**Table of heat capacity at 300 K, formation energy and mean nearest-neighbour distance for crystals with the fluorite structure**

Using UPET 0.3.1 with PET-OMAD-S, heat capacity at 300 K, formation energy and mean nearest-neighbour distance were calculated for 7 crystals with the fluorite structure. The table gives the results.

| crystal | isobaric heat capacity at 300 K (J/(K·mol of atoms)) | formation energy (eV/atom) | mean nearest-neighbour distance (Å) |
|---|---|---|---|
| PtGe2 | 24.6 | −0.36 | 2.597 |
| ScH2 | 10.1 | −0.77 | 2.046 |
| IrSn2 | 24.5 | −0.31 | 2.744 |
| PtSn2 | 24.9 | −0.48 | 2.793 |
| LuH2 | 10.3 | −0.60 | 2.152 |
| CaCl2 | 25.1 | −2.42 | 2.867 |
| PdGe2 | 24.7 | −0.28 | 2.588 |

Sorting by heat capacity at 300 K puts the crystals roughly, but not strictly, in order of rising mean nearest-neighbour distance. Not every pair fits. PdGe2 has 24.7 J/(K·mol of atoms) for the heat capacity at 300 K and IrSn2 has 24.5 J/(K·mol of atoms), but the mean nearest-neighbour distance of PdGe2 (2.588 Å) is smaller than that of IrSn2 (2.744 Å). Of all entries, CaCl2 has the highest heat capacity at 300 K (25.1 J/(K·mol of atoms)) and ScH2 the lowest (10.1 J/(K·mol of atoms)).